Gap between filled and empty levels and maximum atomic spin moment of point defects in crystals that contain phosphorus

For 18 point defects in crystals that contain phosphorus, we calculated the gap between filled and empty levels and maximum atomic spin moment with PBE, running SIESTA. Here is what came out.

```json
[
  {"crystal": "GaBP2", "crystal structure": "P-4m2", "defect": "Fe-doped, cell of 32 atoms", "gap between filled and empty levels (eV)": 0.090, "max. spin moment of an atom (μB)": 1.05},
  {"crystal": "Li2MgPbP2O8", "crystal structure": "P-3", "defect": "12.5% N", "gap between filled and empty levels (eV)": 0.500, "max. spin moment of an atom (μB)": 0.81},
  {"crystal": "SnP2O7", "crystal structure": "P-1", "defect": "As-doped, cell of 40 atoms", "gap between filled and empty levels (eV)": 1.157, "max. spin moment of an atom (μB)": 0.78},
  {"crystal": "MgMo2P2O10", "crystal structure": "P1", "defect": "P vacancy (site 1 of 2), cell of 29 atoms", "gap between filled and empty levels (eV)": 0.203, "max. spin moment of an atom (μB)": 0.77},
  {"crystal": "Sc2P3H3O9", "crystal structure": "P6_3/m", "defect": "H vacancy, cell of 33 atoms", "gap between filled and empty levels (eV)": 1.639, "max. spin moment of an atom (μB)": 0.59},
  {"crystal": "MgSiP2", "crystal structure": "I-42d", "defect": "Si-on-P antisite, cell of 32 atoms", "gap between filled and empty levels (eV)": 0.432, "max. spin moment of an atom (μB)": 0.52},
  {"crystal": "AlIn3P3N", "crystal structure": "Amm2", "defect": "In vacancy (next to 1 N), cell of 31 atoms", "gap between filled and empty levels (eV)": 0.033, "max. spin moment of an atom (μB)": 0.51},
  {"crystal": "K4Li2AsP", "crystal structure": "Amm2", "defect": "Li vacancy, −3% biaxial strain in the (001) plane, cell of 31 atoms", "gap between filled and empty levels (eV)": 0.000, "max. spin moment of an atom (μB)": 0.41},
  {"crystal": "Ga2AsP", "crystal structure": "R3m", "defect": "As interstitial, cell of 29 atoms", "gap between filled and empty levels (eV)": 0.000, "max. spin moment of an atom (μB)": 0.39},
  {"crystal": "In2PO5", "crystal structure": "P-1", "defect": "N-doped, cell of 32 atoms", "gap between filled and empty levels (eV)": 0.368, "max. spin moment of an atom (μB)": 0.35},
  {"crystal": "In3AsP2", "crystal structure": "I-4m2", "defect": "P interstitial, cell of 31 atoms", "gap between filled and empty levels (eV)": 0.040, "max. spin moment of an atom (μB)": 0.33},
  {"crystal": "In2AsP", "crystal structure": "P-4m2", "defect": "As interstitial, cell of 33 atoms", "gap between filled and empty levels (eV)": 0.000, "max. spin moment of an atom (μB)": 0.31},
  {"crystal": "Pt3PO4F3", "crystal structure": "R3", "defect": "25% N", "gap between filled and empty levels (eV)": 0.000, "max. spin moment of an atom (μB)": 0.27},
  {"crystal": "Li3PO4", "crystal structure": "Pmn2_1", "defect": "Si-doped, cell of 32 atoms", "gap between filled and empty levels (eV)": 0.000, "max. spin moment of an atom (μB)": 0.22},
  {"crystal": "BP", "crystal structure": "I-4m2", "defect": "P vacancy, +1.6% biaxial strain in the (001) plane, cell of 31 atoms", "gap between filled and empty levels (eV)": 0.000, "max. spin moment of an atom (μB)": 0.18},
  {"crystal": "BPS4", "crystal structure": "I-4", "defect": "Ge-doped, cell of 30 atoms", "gap between filled and empty levels (eV)": 0.168, "max. spin moment of an atom (μB)": 0.17},
  {"crystal": "In2PN", "crystal structure": "P-4m2", "defect": "P vacancy, cell of 31 atoms", "gap between filled and empty levels (eV)": 0.000, "max. spin moment of an atom (μB)": 0.07},
  {"crystal": "Al5GaAsP5", "crystal structure": "Pmm2", "defect": "P-on-Al antisite (next to 4 P), cell of 24 atoms", "gap between filled and empty levels (eV)": 0.000, "max. spin moment of an atom (μB)": 0.02}
]
```

As a rough rule here, the larger the maximum atomic spin moment, the larger the gap between filled and empty levels. A case that breaks the pattern is the Li vacancy in K4Li2AsP next to Ge-doped BPS4. Its maximum atomic spin moment is larger, 0.41 μB compared with 0.17 μB, and still its gap between filled and empty levels is smaller, 0.000 eV compared with 0.168 eV. The H vacancy in Sc2P3H3O9 and Fe-doped GaBP2 break the tendency too, since Fe-doped GaBP2 reaches the larger maximum atomic spin moment (1.05 μB against 0.59 μB) but ends up with the smaller gap between filled and empty levels (0.090 eV against 1.639 eV). The maximum atomic spin moment barely separates As-doped SnP2O7 from the P vacancy in MgMo2P2O10, at 0.78 μB and 0.77 μB, while the gap between filled and empty levels does, at 1.157 eV and 0.203 eV.